**Work function and net spin moment per atom of single layers that contain bromine**

The following 8 single layers that contain bromine are listed with their work function and net spin moment per atom, as calculated in GPAW 26.7.0 with PBE.

```
crystal,work function (eV),net moment per atom (μB)
CrCo3S4Br4,5.74,0.252
FeBr2,5.18,1.333
VBr3,5.59,0.500
CdFeBr4,5.08,0.667
Cd2FeCoBr8,5.32,0.583
CdCuBr4,6.43,0.167
VBrO,5.03,0.667
CrCoS2Br2,5.78,0.502
```

In most cases, the larger the net spin moment per atom, the smaller the work function. The tendency does not hold for FeBr2 and VBrO. Although the net spin moment per atom of FeBr2 (1.333 μB) is larger than that of VBrO (0.667 μB), its work function (5.18 eV) is larger than that of VBrO (5.03 eV). The 3 crystals that contain iron have a mean work function of 5.19 eV, the others one of 5.71 eV.